The table below covers 16 crystals of space group R3m. Its columns give the maximum atomic spin moments. None of these values was measured. They come from PBEsol calculations in VASP. The mean atomic mass is not a calculated result. It follows from the formula.

```
crystal     mean atomic mass (u)  max. spin moment of an atom (μB)
Ni4PdPt2                   104.5                              0.81
InFeO3                      43.7                              2.44
TiTa2NbCo8                  81.2                              0.17
Fe2Co2Ni                    57.6                              2.43
Cr3Fe2O8                    30.4                              3.61
Nb2Co7Mo4                   75.5                              0.59
NiPd2Pt                    116.7                              0.76
EuPbTeSe                   141.4                              6.61
MnAg4Sn                    100.9                              4.17
GdYPt2Pb2                  175.1                              6.85
Co3Cu3Sn2                   75.6                              1.42
Mn3Cd2Te5                  102.8                              4.30
CoO                         37.5                              2.02
TaNb5Fe7                    79.7                              1.25
Li2Mn3CuO8                  26.4                              2.64
Fe2AsCl                     55.5                              2.81
```

GdYPt2Pb2 has the largest maximum atomic spin moment in the table, at 6.85 μB. TiTa2NbCo8 has the smallest maximum atomic spin moment, at 0.17 μB. Knowing the mean atomic mass of a crystal in this table does not tell you much about its maximum atomic spin moment.

Among the crystals that contain niobium, 3 in all, the mean maximum atomic spin moment is 0.67 μB. Among the others it is 3.14 μB. The mean atomic mass of Ni4PdPt2 is 104.5 u, that of Mn3Cd2Te5 is 102.8 u. These are close. Yet the maximum atomic spin moment is 0.81 μB for Ni4PdPt2 and 4.30 μB for Mn3Cd2Te5.